## Electron affinity and band gap calculated for films with (110) faces

For 7 films with (110) faces, the electron affinity and band gap were computed at the PBE level with PySCF 2.15.1. The results are collected in the table. All crystal structures had first been relaxed with r2SCAN before the values were calculated.

| crystal | crystal structure | film | electron affinity (eV) | band gap (eV) |
|---|---|---|---|---|
| Cs2IBr(110) | P4/mmm | 9.3 Å | 1.421 | 3.579 |
| ZnSe(110) | zinc blende | 11.9 Å | 3.766 | 1.790 |
| SrTe(110) | rock salt | 11.9 Å | 2.316 | 1.183 |
| Al2SbAs(110) | – | 9 Å, As at the surface | 4.140 | 0.920 |
| AlSb(110) | – | 9 Å, Sb at the surface | 4.096 | 0.807 |
| Al2SbP(110) | – | 9 Å, P at the surface | 4.472 | 0.779 |
| SnTe(110) | rock salt | 9.1 Å | 3.976 | 0.580 |

Where the electron affinity is larger, the band gap is, as a rule, smaller. This tendency is not followed by Al2SbAs(110) and SnTe(110). Although Al2SbAs(110) has the larger electron affinity (4.140 eV against 3.976 eV), its band gap is larger (0.920 eV against 0.580 eV).